This table covers 9 point defects in crystals that contain copper. It gives their change in volume per atom and distance to the site's neighbours, calculated with PBEsol. The program was the unnamed code.

| crystal | crystal structure | defect | change in volume (%) | mean distance to neighbours (Å) |
|---|---|---|---|---|
| MgCu2GeTe4 | I-42m | Pb-doped, cell of 40 atoms | 3.7 | 3.0755 |
| Na2LiCuSe2 | P-6m2 | Br-doped, cell of 54 atoms | 2.0 | 2.6730 |
| GaCuSe2 | I-42d | 6.25% Cl | 1.1 | 2.5367 |
| CuInS2 | P-4m2 | 10% Zn | −1.5 | 2.3340 |
| Cu2ZnSnS4 | I-42m | Mo-doped, cell of 40 atoms | 0.9 | 2.2802 |
| Al6Ni2CuPt | P3m1 | Cd-doped, cell of 30 atoms | 1.5 | 2.5735 |
| Cu3PSe4 | Pmn2_1 | Cd-doped, cell of 32 atoms | 2.8 | 2.6322 |
| Cu2ZnSnSe4 | I-4 | Hf-doped, cell of 32 atoms | −0.4 | 2.5300 |
| Cu3N | ReO3 type | S-doped, cell of 32 atoms | 0.0 | 2.3675 |

There is a positive tendency. Where the change in volume per atom is larger, the distance to the site's neighbours is mostly larger too. Not every pair fits. For Mo-doped Cu2ZnSnS4 the change in volume per atom is 0.9 % and the distance to the site's neighbours is 2.2802 Å. For Hf-doped Cu2ZnSnSe4 they are −0.4 % and 2.5300 Å. The distance to the site's neighbours of Mo-doped Cu2ZnSnS4 is smaller, although its change in volume per atom is larger. The distance to the site's neighbours ranges from 2.2802 Å for Mo-doped Cu2ZnSnS4 to 3.0755 Å for Pb-doped MgCu2GeTe4.